# Crystals that contain arsenic compared by bulk modulus, formation energy and mean nearest-neighbour distance

Take 7 crystals that contain arsenic. Their bulk modulus, formation energy and mean nearest-neighbour distance, as listed below, were obtained from SevenNet-l3i5 calculations in SevenNet.

| crystal | structure | bulk modulus (GPa) | formation energy (eV/atom) | mean nearest-neighbour distance (Å) |
|---|---|---|---|---|
| Ga4Sb2AsP | R3m | 49.89 | −0.2172 | 2.5046 |
| Mn2Cu2BiAs | P4mm | 52.93 | 0.1369 | 2.6780 |
| Al5GaSbAs5 | Pm | 60.53 | −0.4079 | 2.5061 |
| Mn2Cu2PbAs | P4mm | 71.16 | 0.1348 | 2.6401 |
| Cu8Sb3As | P4mm | 89.53 | 0.0182 | 2.5817 |
| Li6SbAsO8 | P2 | 93.79 | −1.8269 | 1.9593 |
| BaTaAsO2 | P4/mmm | 132.56 | −1.8022 | 2.3731 |

The formation energy and the mean nearest-neighbour distance tend to move together. A higher formation energy usually comes with a larger mean nearest-neighbour distance. There can be exceptions. Compare Ga4Sb2AsP with Al5GaSbAs5. The formation energy is −0.2172 eV/atom for Ga4Sb2AsP and −0.4079 eV/atom for Al5GaSbAs5. The mean nearest-neighbour distance is 2.5046 Å for Ga4Sb2AsP and 2.5061 Å for Al5GaSbAs5. So here the trend breaks, since the mean nearest-neighbour distance of Ga4Sb2AsP is smaller. In the table, Mn2Cu2BiAs has the highest formation energy. That value is 0.1369 eV/atom. At the other end sits Li6SbAsO8, with −1.8269 eV/atom.